**Computed maximum shift of a host atom, defect formation energy, gap between filled and empty levels and outward shift of the neighbours for point defects in crystals that contain selenium**

For this sheet I ran PBEsol calculations in VASP on 11 point defects in crystals that contain selenium. The table gives the resulting maximum shift of a host atom, defect formation energy, gap between filled and empty levels and outward shift of the neighbours.

```
crystal      crystal structure                                                     defect  max. shift of a host atom (Å)  defect formation energy (eV)  gap between filled and empty levels (eV)  mean outward shift of neighbours (Å)
SnPb3TeSe2S               Pmmm                         Pb-on-S antisite, cell of 32 atoms                          0.140                          2.63                                      0.00                                  0.11
NbSeS                        –                 Se-on-Nb antisite, sheet, cell of 36 atoms                          0.284                          3.88                                      0.00                                  0.14
Mg4TeSe3                  P3m1                               Te vacancy, cell of 31 atoms                          0.944                          2.89                                      1.13                                 -0.12
BiSb3Te2Se4                  –          Sb vacancy (site 1 of 3), sheet, cell of 19 atoms                          0.264                          2.51                                      0.00                                 -0.05
Sb4Te5Se                     –          Te vacancy (site 1 of 3), sheet, cell of 19 atoms                          0.351                          1.45                                      0.39                                 -0.08
Pb2SeS                  P4/mmm                                S vacancy, cell of 31 atoms                          0.448                          2.11                                      0.00                                 -0.07
La2SeO2                  P-3m1                               La vacancy, cell of 29 atoms                          0.383                         11.06                                      0.00                                  0.35
Sn4Se5S3                    Cm  S-on-Sn antisite (next to 1 S and 5 Se), cell of 24 atoms                          0.149                          2.16                                      0.36                                 -0.10
CdHgSeS                    R3m                         S-on-Se antisite, cell of 28 atoms                          0.090                         -0.08                                      0.00                                 -0.09
GaSb3Te2Se4                  –          Sb vacancy (site 2 of 3), sheet, cell of 19 atoms                          0.800                          1.35                                      0.00                                 -0.22
Hg2SeS                    P3m1        Hg vacancy (next to 3 S and 1 Se), cell of 35 atoms                          0.269                          2.02                                      0.00                                 -0.14
```

In most cases, the crystal with the larger outward shift of the neighbours also has the higher defect formation energy. Not every pair follows this. For the S vacancy in Pb2SeS the outward shift of the neighbours is -0.07 Å and for the Te vacancy in Mg4TeSe3 it is -0.12 Å, so the S vacancy in Pb2SeS has the larger outward shift of the neighbours, yet the defect formation energy of the S vacancy in Pb2SeS, 2.11 eV, is lower than that of the Te vacancy in Mg4TeSe3, 2.89 eV. Among these crystals, the outward shift of the neighbours of the La vacancy in La2SeO2 is largest, at 0.35 Å, while that of the Sb vacancy in GaSb3Te2Se4 is smallest, at -0.22 Å.

I treat the defects as neutral and take the pure elements as the source and sink of exchanged atoms.